### Calculated minimum direct gap, ionisation energy and electron affinity of sheets that contain tellurium

We calculated the minimum direct gap, ionisation energy and electron affinity for 7 sheets that contain tellurium using PBE+rVV10L in VASP, and the results are gathered in the table. The geometries used here come from an earlier relaxation with PBE, not with the method that produced the tabulated values.

| crystal | minimum direct gap (eV) | ionisation energy (eV) | electron affinity (eV) |
|---|---|---|---|
| P2Te2S | 0.79 | 4.6 | 3.87 |
| GaSbTe3 | 0.51 | 4.8 | 4.69 |
| Zn3GeTeSe2S | 1.31 | 5.0 | 3.68 |
| ScSbTe3 | 0.95 | 5.1 | 4.38 |
| BiSbTe3 | 1.04 | 5.2 | 4.48 |
| Bi2Te2S | 1.18 | 5.5 | 4.61 |
| Y2Te2S | 1.35 | 5.7 | 5.00 |

The minimum direct gap spans a range from 0.51 eV for GaSbTe3 up to 1.35 eV for Y2Te2S, which mark the smallest and largest values in the set. Crystals with a higher ionisation energy tend to have a larger minimum direct gap as well, though the trend has exceptions. Compare BiSbTe3 with Zn3GeTeSe2S. The ionisation energy is 5.2 eV for BiSbTe3 and 5.0 eV for Zn3GeTeSe2S, so BiSbTe3 has the higher ionisation energy. Even so, its minimum direct gap is smaller: 1.04 eV against 1.31 eV. For the 4 entries that contain sulfur, the minimum direct gap averages 1.16 eV. For all other entries the average is 0.83 eV.